Volume per atom, band gap and effective hole mass of crystals of 5 elements

For 14 crystals of 5 elements we computed the volume per atom, band gap and effective hole mass with PBEsol in VASP, and the results are collected in the table. The mean atomic mass is not a calculated property here. It is taken straight from the composition given by the formula.

```json
[
  {"crystal": "ScAlGaBiO6", "structure": "R3", "volume per atom (Å³)": 10.9, "band gap (eV)": 2.934, "mean atomic mass (u)": 45, "hole mass (mₑ)": 1.610},
  {"crystal": "Al4In8SbAsP10", "structure": "Cm", "volume per atom (Å³)": 24.5, "band gap (eV)": 0.656, "mean atomic mass (u)": 64, "hole mass (mₑ)": 0.189},
  {"crystal": "Cd5PbTeSe3S2", "structure": "Cm", "volume per atom (Å³)": 29.5, "band gap (eV)": 0.647, "mean atomic mass (u)": 100, "hole mass (mₑ)": 0.649},
  {"crystal": "Al6GaInAs2P6", "structure": "Cm", "volume per atom (Å³)": 21.6, "band gap (eV)": 1.291, "mean atomic mass (u)": 43, "hole mass (mₑ)": 0.268},
  {"crystal": "Y2Sc4GaInN8", "structure": "Pm", "volume per atom (Å³)": 11.9, "band gap (eV)": 0.565, "mean atomic mass (u)": 41, "hole mass (mₑ)": 0.563},
  {"crystal": "Rb2Hf2Au2PN3", "structure": "Fmm2", "volume per atom (Å³)": 24.7, "band gap (eV)": 0.684, "mean atomic mass (u)": 99, "hole mass (mₑ)": 0.394},
  {"crystal": "Al3GaIn2SbAs5", "structure": "Cm", "volume per atom (Å³)": 25.5, "band gap (eV)": 0.492, "mean atomic mass (u)": 73, "hole mass (mₑ)": 0.106},
  {"crystal": "Cd3Pb9Te6SeS5", "structure": "Cm", "volume per atom (Å³)": 28.0, "band gap (eV)": 0.494, "mean atomic mass (u)": 134, "hole mass (mₑ)": 0.265},
  {"crystal": "Mg7ZnTeSeS6", "structure": "Cm", "volume per atom (Å³)": 23.7, "band gap (eV)": 1.502, "mean atomic mass (u)": 40, "hole mass (mₑ)": 0.532},
  {"crystal": "Al7Ga2InSb6As4", "structure": "Pm", "volume per atom (Å³)": 27.1, "band gap (eV)": 0.304, "mean atomic mass (u)": 74, "hole mass (mₑ)": 0.141},
  {"crystal": "Cs2Pb2I2BrCl3", "structure": "Pmmm", "volume per atom (Å³)": 40.8, "band gap (eV)": 1.313, "mean atomic mass (u)": 112, "hole mass (mₑ)": 0.147},
  {"crystal": "LiZnPTeSe3", "structure": "P1", "volume per atom (Å³)": 25.7, "band gap (eV)": 1.084, "mean atomic mass (u)": 67, "hole mass (mₑ)": 0.625},
  {"crystal": "TiSiGeSnO8", "structure": "Imm2", "volume per atom (Å³)": 9.9, "band gap (eV)": 1.815, "mean atomic mass (u)": 33, "hole mass (mₑ)": 1.538},
  {"crystal": "Sr4ZrHfSn2O12", "structure": "I4/m", "volume per atom (Å³)": 13.5, "band gap (eV)": 3.399, "mean atomic mass (u)": 52, "hole mass (mₑ)": 1.116}
]
```

Most crystals with a larger band gap also show a larger effective hole mass, but this holds as a tendency rather than a rule. Compare Cs2Pb2I2BrCl3 with Y2Sc4GaInN8. Although Cs2Pb2I2BrCl3 has a larger band gap (1.313 eV versus 0.565 eV), its effective hole mass is smaller (0.147 mₑ versus 0.563 mₑ). For the 3 crystals that contain oxygen, the band gap averages 2.716 eV, compared with 0.821 eV for all the others.